# Calculated density, volume per atom and formation energy of crystals that contain aluminium

For 15 crystals that contain aluminium, we calculated density, volume per atom and formation energy with PBEsol in GPAW. The results are in the table.

```
crystal              density (g/cm³)  volume per atom (Å³)  formation energy (eV/atom)
Al3InN4 (Pm-3m)                5.429                  9.63                       -0.73
AlBPN (Pmm2)                   3.094                 11.11                       -0.41
Al2CoNi (P2/m)                 5.873                 12.13                       -0.32
TiAl4CoNi2 (Pm)                4.949                 13.93                       -0.30
TaAl10Co (R-3)                 4.639                 15.20                       -0.14
Al6Ga (C2/m)                   3.345                 16.42                        0.00
GaAlAs2 (P4/mmm)               5.536                 18.49                       -0.14
LaAlGa2S6 (P4/mmm)             3.946                 20.94                       -0.56
LiAlS2 (Pmmm)                  1.924                 21.16                       -0.89
LaAl3 (P6_3/mmc)               4.201                 21.72                       -0.45
Al3InAsP3 (Amm2)               3.398                 22.21                       -0.43
Ba2AlPd2 (Fdd2)                6.498                 26.29                       -0.54
Al2Ga3InSb3As3 (P1)            5.034                 26.61                       -0.19
BaAlSi (P-6m2)                 3.941                 27.03                       -0.41
Sr5AlIn4 (P4/mmm)              4.880                 31.45                       -0.38
```

Across the table, the density ranges from 1.924 g/cm³ for LiAlS2 to 6.498 g/cm³ for Ba2AlPd2. Sorted by formation energy, the crystals show no clear pattern in density.